Computed mean nearest-neighbour distance, Debye temperature and Young's modulus for crystals that contain tellurium

We calculated the mean nearest-neighbour distance, Debye temperature and Young's modulus of 13 crystals that contain tellurium. The calculations used r2SCAN+D3(BJ) and were run in GPAW 26.7.0. Unlike the other columns, the mean atomic mass was not calculated. It is taken from the formula.

| crystal | mean nearest-neighbour distance (Å) | mean atomic mass (u) | elastic Debye temperature (K) | Young's modulus (GPa) |
|---|---|---|---|---|
| Zn4TeS3 (Amm2) | 2.36 | 60.7 | 316.2 | 85.70 |
| Zn4TeS3 (P3m1) | 2.35 | 60.7 | 314.5 | 84.75 |
| Zn4TeSe2S (Pm) | 2.40 | 72.4 | 281.9 | 79.33 |
| TiTe2 (Pa-3) | 2.85 | 101.0 | 262.8 | 88.52 |
| CuTe (rock salt) | 2.71 | 95.6 | 231.9 | 75.95 |
| SrTe (rock salt) | 3.33 | 107.6 | 217.8 | 57.82 |
| HfTe2 (Pa-3) | 2.89 | 144.6 | 212.2 | 82.99 |
| Na2Ag2TeSe (P4mm) | 2.89 | 78.0 | 203.7 | 44.79 |
| KNaTe (P4/nmm) | 3.23 | 63.2 | 189.9 | 27.08 |
| HgTe (rock salt) | 3.03 | 164.1 | 159.1 | 54.60 |
| ZnHg2Te2S (P3m1) | 2.63 | 125.6 | 143.4 | 33.94 |
| HgTe (zinc blende) | 2.83 | 164.1 | 135.3 | 36.87 |
| Rb2Te (antifluorite) | 3.67 | 99.5 | 116.1 | 14.28 |

As a tendency, the Young's modulus is higher in crystals whose Debye temperature is higher. Zn4TeS3 (P3m1) and TiTe2 break the tendency. With 314.5 K, Zn4TeS3 (P3m1) has a higher Debye temperature than TiTe2, which has 262.8 K. Yet the Young's modulus of Zn4TeS3 (P3m1), 84.75 GPa, is lower than that of TiTe2, 88.52 GPa. Likewise, CuTe and HfTe2 run against the tendency. For CuTe, the Debye temperature is 231.9 K and the Young's modulus is 75.95 GPa. For HfTe2, the values are 212.2 K and 82.99 GPa. So CuTe has the higher Debye temperature but the lower Young's modulus. TiTe2 has the highest Young's modulus in the table, 88.52 GPa. Rb2Te has the lowest, 14.28 GPa.